Volume per atom and density for a set of crystals that contain platinum

So far, 12 crystals that contain platinum have been calculated with PET-OMAD-S in UPET, and their volume per atom and density are listed in the table. Unlike the other columns, the mean atomic mass comes from the formula and not from the calculations.

| crystal | structure | volume per atom (Å³) | mean atomic mass (u) | density (g/cm³) |
|---|---|---|---|---|
| ZrPtSi | P4_222 | 18.94 | 104.80 | 9.19 |
| NbPt | R-3m | 16.08 | 143.99 | 14.87 |
| Zn3In2Pt3 | Pmm2 | 16.15 | 126.38 | 12.99 |
| PtIr7 | Fmm2 | 14.17 | 192.58 | 22.57 |
| Sc4Zn4Cd2PdPt | Cm | 17.31 | 80.64 | 7.74 |
| AlCu2Pt | Heusler | 12.93 | 87.29 | 11.21 |
| PtRu3 | Imm2 | 13.70 | 124.57 | 15.10 |
| Al3CuPtIr | Pmmm | 16.03 | 88.63 | 9.18 |
| AgPtMo2 | Pmm2 | 15.23 | 123.71 | 13.49 |
| Pt2PbTeS2 | P-4m2 | 23.92 | 131.51 | 9.13 |
| Mg2PtSi | P6_3/mmc | 16.72 | 67.94 | 6.75 |
| V3Pt4 | I4/mmm | 14.29 | 133.31 | 15.49 |

Where the volume per atom is larger, the density is usually lower. The trend does not hold for NbPt and AlCu2Pt. Although NbPt has the larger volume per atom (16.08 Å³ against 12.93 Å³), its density is higher: 14.87 g/cm³ against 11.21 g/cm³. Mean atomic mass decides the comparison here: 143.99 u for NbPt against 87.29 u for AlCu2Pt. Density is that mass divided by the volume per atom, so NbPt ends up denser even though its volume per atom is larger. For PtIr7 and V3Pt4, the volume per atom is about the same (14.17 Å³, 14.29 Å³), while the density differs clearly (22.57 g/cm³, 15.49 g/cm³). For volume per atom, the range runs from 12.93 Å³ for AlCu2Pt up to 23.92 Å³ for Pt2PbTeS2.